**Crystals of space group P31m: formation energy, mean nearest-neighbour distance and density**

For 10 crystals of space group P31m the formation energy, mean nearest-neighbour distance and density were computed with PET-OMAD-S, using UPET 0.3.1, and the results are listed below. The average atomic mass is just a consequence of the composition, so it is not an output of the calculations.

| crystal | mean atomic mass (u) | formation energy (eV/atom) | mean nearest-neighbour distance (Å) | density (g/cm³) |
|---|---|---|---|---|
| Ca6Sb3Br2Cl | 66.8 | -1.447 | 2.924 | 3.3 |
| Ca6P3Br2Cl | 44.1 | -1.617 | 2.802 | 2.6 |
| Ca6Bi3Br2Cl | 88.6 | -1.336 | 2.940 | 4.2 |
| Al2In3BN6 | 41.1 | -0.425 | 1.819 | 5.7 |
| Al5InN6 | 27.8 | -1.230 | 1.909 | 4.1 |
| Ca6As3Br2Cl | 55.0 | -1.606 | 2.845 | 3.0 |
| Mg2Zn3SnSe3S3 | 58.0 | -0.755 | 2.435 | 4.1 |
| Al6AsP2N3 | 28.4 | -0.643 | 2.035 | 3.1 |
| Zn5CdTe6 | 100.4 | -0.394 | 2.643 | 5.8 |
| Al6PN5 | 21.9 | -1.223 | 1.931 | 3.1 |

- Ca6Bi3Br2Cl has the largest mean nearest-neighbour distance, at 2.940 Å, while Al2In3BN6 has the smallest, at 1.819 Å.
- In most cases, a crystal whose mean atomic mass is higher also has a mean nearest-neighbour distance that is larger.
- An example that does not fit is Al2In3BN6 against Al6PN5: 41.1 u against 21.9 u in mean atomic mass, but 1.819 Å against 1.931 Å in mean nearest-neighbour distance, so the mean nearest-neighbour distance of Al2In3BN6 is smaller.